Calculated density, mean nearest-neighbour distance and formation energy for crystals that contain boron

The table below lists the density, mean nearest-neighbour distance and formation energy of 11 crystals that contain boron, all calculated with r2SCAN in VASP 6.6.1.

| crystal | density (g/cm³) | mean nearest-neighbour distance (Å) | formation energy (eV/atom) |
|---|---|---|---|
| YB6 (Pm-3m) | 3.732 | 1.823 | -0.47 |
| TiBO3 (R-3c) | 3.777 | 1.518 | -2.87 |
| B3SbAsP (Imm2) | 5.013 | 2.071 | 0.01 |
| Zr2AlB6 (R-3m) | 5.163 | 2.010 | -0.67 |
| In3BSb2As2 (Amm2) | 5.669 | 2.471 | 0.03 |
| In2BSbAs2 (I-4m2) | 5.672 | 2.471 | 0.14 |
| Ga3In2B3N8 (Pm) | 5.965 | 1.724 | -0.31 |
| Cr5SiB2 (I4/mcm) | 6.467 | 2.111 | -0.21 |
| In2BBi2P (I-4m2) | 6.818 | 2.525 | 0.26 |
| CoNi2B3 (Amm2) | 7.406 | 1.929 | -0.26 |
| HfNb5B4 (P4/m) | 8.818 | 2.224 | -0.67 |

For formation energy, the extremes are In2BBi2P at 0.26 eV/atom and TiBO3 at -2.87 eV/atom, the former being the highest and the latter the lowest in the set. There is a general tendency in the table for a higher formation energy to go with a larger mean nearest-neighbour distance, although it does not hold for every pair.

Compare CoNi2B3 and HfNb5B4. Although CoNi2B3 has the higher formation energy (-0.26 eV/atom, with -0.67 eV/atom for HfNb5B4), its mean nearest-neighbour distance is smaller, at 1.929 Å against 2.224 Å. Likewise for Ga3In2B3N8 and Zr2AlB6, where Ga3In2B3N8 has the higher formation energy of the two at -0.31 eV/atom (against -0.67 eV/atom for Zr2AlB6) but a mean nearest-neighbour distance of 1.724 Å, which is smaller than the 2.010 Å found for Zr2AlB6.

It should be kept in mind that calculations of this sort leave open whether all these crystals can be made, and that some are only hypothetical.